The following table presents the density of states near the Fermi level and mean nearest-neighbour distance of 15 crystals that contain arsenic, as calculated with PBEsol using VASP 6.6.1.

```
crystal	structure	DOS within 0.2 eV of the Fermi level (states/eV per atom)	mean nearest-neighbour distance (Å)
HfAlTlAs2	P-4m2	0.681	2.724
AgBi3As2Te2	P-4m2	0.349	2.819
NaAs	zinc blende	2.054	2.797
Al2InAsN4	P-42m	0.136	1.972
AuBiAsCl	R3m	0.640	2.752
HoAs	rock salt	8.500	2.863
Al4As3N	Pmm2	0.046	2.185
ZnGeAsP	P3m1	0.111	2.346
La2GaPd2As	Imm2	0.483	2.710
NaPbAs	P4_2/mmc	0.281	2.782
Cu4SbAs	P4mm	0.316	2.506
Be4CuAs3	P-6m2	0.334	2.398
Al2InBAs4	P3m1	0.044	2.347
SbAs	P4/mmm	0.469	2.838
GaAs	NiAs type	0.420	2.664
```

The values of the mean nearest-neighbour distance span the interval between 1.972 Å, found for Al2InAsN4, and 2.863 Å, found for HoAs. Crystals with a larger mean nearest-neighbour distance generally have a higher density of states near the Fermi level as well, although the relation is not strict. One deviation concerns AgBi3As2Te2 and HfAlTlAs2. The mean nearest-neighbour distance is larger for AgBi3As2Te2, at 2.819 Å against 2.724 Å, but the density of states near the Fermi level of AgBi3As2Te2, 0.349 states/eV per atom, is lower than that of HfAlTlAs2, 0.681 states/eV per atom. With mean nearest-neighbour distances of 2.863 Å and 2.838 Å, HoAs and SbAs are nearly alike in this respect. Their densities of states near the Fermi level, however, are 8.500 states/eV per atom and 0.469 states/eV per atom respectively.